## Calculated surface energy, electron affinity, ionisation energy and mean nearest-neighbour distance of films with (001) faces

The table below holds 8 films with (001) faces. Its columns give the surface energy, electron affinity, ionisation energy and mean nearest-neighbour distance. The values come from calculations with PBEsol in Quantum ESPRESSO.

<table>
<tr><th>crystal</th><th>crystal structure</th><th>film</th><th>surface energy (J/m²)</th><th>electron affinity (eV)</th><th>ionisation energy (eV)</th><th>mean nearest-neighbour distance (Å)</th></tr>
<tr><td>PbSe(001)</td><td>rock salt</td><td>12.2 Å</td><td>0.2</td><td>3.612</td><td>4.5</td><td>2.86</td></tr>
<tr><td>PbS(001)</td><td>rock salt</td><td>8.8 Å</td><td>0.3</td><td>3.562</td><td>4.4</td><td>2.86</td></tr>
<tr><td>CdSb(001)</td><td>Pbca</td><td>8.5 Å</td><td>0.3</td><td>3.846</td><td>4.6</td><td>2.79</td></tr>
<tr><td>NaLiV2O6(001)</td><td>C2/c</td><td>10.7 Å</td><td>0.4</td><td>4.353</td><td>7.4</td><td>1.78</td></tr>
<tr><td>TiO2(001)</td><td>rutile</td><td>5.9 Å</td><td>1.1</td><td>4.130</td><td>6.9</td><td>1.79</td></tr>
<tr><td>YSc4N5(001)</td><td>I4/m</td><td>6.8 Å</td><td>1.2</td><td>3.286</td><td>3.4</td><td>2.20</td></tr>
<tr><td>HfO2(001)</td><td>I4_1/amd</td><td>7.8 Å</td><td>1.4</td><td>2.140</td><td>6.0</td><td>2.06</td></tr>
<tr><td>SiO2(001)</td><td>P4_32_12</td><td>9.1 Å</td><td>2.0</td><td>4.668</td><td>7.9</td><td>1.60</td></tr>
</table>

The surface energy is highest for SiO2(001) (2.0 J/m²). It is lowest for PbSe(001) (0.2 J/m²). Crystals with a larger mean nearest-neighbour distance mostly have a lower surface energy. This is a tendency, not a strict rule. One exception is YSc4N5(001) against NaLiV2O6(001). YSc4N5(001) has the larger mean nearest-neighbour distance (2.20 Å against 1.78 Å). Yet its surface energy is higher: 1.2 J/m² against 0.4 J/m². The 4 crystals that contain oxygen have a mean surface energy of 1.2 J/m². The others have a mean of 0.5 J/m².